We start from 9 single layers. For each of them the table gives the band gap and electron affinity, calculated at the PBEsol level with GPAW 26.7.0. Before the calculations, all structures were relaxed with a different method, rev-vdW-DF2.

| crystal | band gap (eV) | electron affinity (eV) |
|---|---|---|
| PbBr2 | 2.8 | 4.01 |
| PbO | 2.7 | 1.82 |
| SnPbO2 | 2.5 | 2.02 |
| InI | 2.2 | 2.74 |
| MnCl2 | 1.9 | 4.32 |
| GeS | 1.5 | 3.44 |
| CrBr3 | 1.5 | 4.71 |
| MnGeCl6 | 0.8 | 5.44 |
| NiI2 | 0.2 | 4.93 |

- Crystals with a larger electron affinity mostly have a smaller band gap, although this is a tendency rather than a strict rule.
- The tendency does not hold for PbBr2 and SnPbO2. The electron affinity of PbBr2 is larger, 4.01 eV against 2.02 eV, but its band gap, 2.8 eV, is larger than that of SnPbO2, 2.5 eV.
- Of the crystals in the table, MnGeCl6 has the largest electron affinity, 5.44 eV, and PbO has the smallest, 1.82 eV.